Crystals of space group Amm2 that contain carbon: band gaps

For 6 crystals of space group Amm2 that contain carbon, band gaps were calculated with revPBE using GPAW. The results are given below. The crystal structures were relaxed with PBEsol beforehand. Unlike the other columns, the mean atomic mass does not come from the calculations but from the formula.

| crystal | band gap (eV) | mean atomic mass (u) |
|---|---|---|
| SnH5CN2Cl3 | 1.642 | 22.5 |
| SnH5CBr3N2 | 0.911 | 33.6 |
| SnH5CI3N2 | 0.576 | 45.4 |
| Ge3Pb4C | 0.000 | 132.3 |
| Si4Ge3C | 0.000 | 42.8 |
| Ge3Sn4C | 0.000 | 88.1 |

Where the mean atomic mass is higher, the band gap is usually smaller. The tendency does not hold for SnH5CI3N2 compared with Si4Ge3C. With mean atomic mass values of 45.4 u and 42.8 u, their band gaps are 0.576 eV and 0.000 eV, so the band gap of SnH5CI3N2 is larger. Separating the 3 crystals that contain germanium from the others gives mean band gaps of 0.000 eV and 1.043 eV, respectively.